### Table of calculated density of states near the Fermi level and defect formation energy: point defects in crystals that contain calcium

The density of states near the Fermi level and defect formation energy of 13 point defects in crystals that contain calcium are listed in the table below. All values were calculated with PBEsol in GPAW.

```
crystal	crystal structure	defect	DOS within 0.4 eV of the Fermi level (states/eV per atom)	defect formation energy (eV)
CaCd3O4	P4/mmm	Cd vacancy (site 2 of 2), cell of 31 atoms	0.428	4.1
CaIr2	cubic Laves	Ca vacancy, cell of 23 atoms	0.928	3.9
Ca2Pd3Ge	R-3m	Ge vacancy, cell of 23 atoms	0.383	2.8
CaAl2	cubic Laves	Ca-on-Al antisite, cell of 24 atoms	0.500	2.5
CaTaFe4	F-43m	Ta vacancy, cell of 23 atoms	1.008	1.8
Ca3Zr3Sn2C2	P-4m2	Zr vacancy (site 1 of 2), cell of 29 atoms	0.315	1.6
SrCa6Pb	P4/mmm	Ca interstitial, cell of 33 atoms	0.936	1.5
CaMnCoP2	I-4m2	Mn vacancy, cell of 24 atoms	0.560	1.1
CaTiB4C4	P4/m	B-on-C antisite, cell of 40 atoms	0.184	1.1
SrCa3Mg8	P3m1	Mg vacancy (site 4 of 4), cell of 35 atoms	0.704	1.0
CaAg	Cmcm	Ag vacancy, cell of 23 atoms	0.571	0.8
CaMg14Mn	Amm2	Mg vacancy (site 6 of 7), cell of 31 atoms	0.519	0.7
CaGaGe	P6_3/mmc	Ge-on-Ga antisite, cell of 36 atoms	0.234	0.4
```

For the crystals considered here, defect formation energy and density of states near the Fermi level vary largely independently of each other.

The energies reported are those of neutral defects, for which atoms are exchanged with the pure elements.